# Crystals that contain scandium compared by band gap and formation energy

We calculated the band gap and formation energy of 11 crystals that contain scandium with PBEsol, running the calculations in Quantum ESPRESSO. The table gathers the results. The mean atomic mass was not calculated in the usual sense. You can get it from the formula alone.

```
crystal,structure,band gap (eV),mean atomic mass (u),formation energy (eV/atom)
LiScO2,P4_12_12,4.279,21.0,-2.92
ScAl3N4,Pm,3.519,22.7,-1.53
ScAl4InN6,P3m1,1.600,29.3,-1.21
Sc2AlIn2N5,Imm2,1.437,41.7,-0.94
Sc2AlGa3P3N3,Cm,1.304,38.4,-0.86
ScGa2InN4,R3m,1.183,44.4,-0.53
Sc2Cd3O6,R3m,0.920,47.6,-2.12
ScZnTlC2,P-4m2,0.000,67.7,0.72
Sc2TaNbFe2Ru2,Pma2,0.000,84.7,-0.37
Sc4SbP3,Pm-3m,0.000,49.3,-1.31
YScN2,P2/m,0.000,40.5,-1.93
```

There is a tendency here, though not a strict law. A higher mean atomic mass generally goes with a smaller band gap. Sc2Cd3O6 and YScN2 run against this tendency. Sc2Cd3O6 has the higher mean atomic mass of the two (47.6 u and 40.5 u), while its band gap is larger (0.920 eV and 0.000 eV).